**Results for sheets that contain selenium: layer spacing, band gap and interlayer binding energy**

The table below lists layer spacing, band gap and interlayer binding energy for 10 sheets that contain selenium, all calculated with rev-vdW-DF2 in Quantum ESPRESSO 7.5.

| crystal | form | layer spacing (Å) | band gap (eV) | binding energy of the two layers (J/m²) |
|---|---|---|---|---|
| MoTeSe | turned 180°, Te over Mo | 6.807 | 0.7 | 0.351 |
| MoSeS | parallel, S over a hollow | 6.363 | 0.8 | 0.347 |
| MoSe2 | turned 180°, Se over a hollow | 6.635 | 1.3 | 0.309 |
| WSe2 | turned 180°, Se over a hollow | 6.703 | 1.4 | 0.303 |
| HgGeSe2 | turned 180°, Se over Hg | 7.864 | 0.0 | 0.287 |
| HfSeS | turned 180°, Se over Hf | 6.123 | 0.8 | 0.272 |
| In2SeS | parallel, S over a hollow | 8.270 | 1.0 | 0.247 |
| GaSe | turned 180°, Se over a hollow | 8.005 | 1.3 | 0.242 |
| GeSe | parallel, Ge over Ge | 4.618 | 1.2 | 0.239 |
| SnSeS | turned 180°, Se over S | 6.855 | 0.6 | 0.157 |

There is no obvious pattern connecting interlayer binding energy with layer spacing in the table. GaSe and GeSe have nearly the same interlayer binding energy (0.242 J/m² and 0.239 J/m²), but their values for layer spacing differ clearly: 8.005 Å against 4.618 Å.